What the table holds is the elastic constant C33, elastic constant C44, longitudinal speed of sound and mean nearest-neighbour distance of 13 crystals of space group R3, and every value comes from a PET-OMat-S calculation run in UPET 0.3.1.

```
crystal     C33 (GPa)  C44 (GPa)  longitudinal speed of sound (km/s)  mean nearest-neighbour distance (Å)
Li7VO6          162.2      71.69                                7.98                               1.9088
MnFeCo6Si8      364.4     116.17                                7.50                               2.2946
Co7NiSi8        373.4     105.41                                7.45                               2.3117
Fe3RuSi4        402.4     111.56                                7.32                               2.2946
ZrTi2MnO6       224.2      57.87                                7.17                               2.0279
Li2ZrWO6        234.6      91.72                                6.34                               1.9741
Li2HfWO6        257.0     110.24                                5.95                               1.9724
Mg2ZrSnS6        98.9      24.33                                5.42                               2.5427
Li2TiWO6        119.1      15.30                                5.04                               1.9232
Ru3WGe4         315.0      56.90                                5.00                               2.4574
Ru4SiC3         184.9      30.81                                4.85                               2.0253
In8AsN7         172.3      50.21                                4.77                               2.2064
ScFeBi2O6       141.0      45.05                                4.70                               2.0901
```

Of all the crystals here, MnFeCo6Si8 gives the highest elastic constant C44, 116.17 GPa, and Li2TiWO6 the lowest elastic constant C44, 15.30 GPa. There's a trend here: go to a higher elastic constant C33 and the elastic constant C44 tends to be higher too.

Take Ru3WGe4 and Li7VO6, though. The elastic constant C33 of Ru3WGe4 is higher, 315.0 GPa to 162.2 GPa, but its elastic constant C44, at 56.90 GPa, is lower than the 71.69 GPa of Li7VO6. Here's one grouping: 4 crystals that contain silicon, with a mean elastic constant C44 of 90.99 GPa, and the others, with a mean of 58.15 GPa.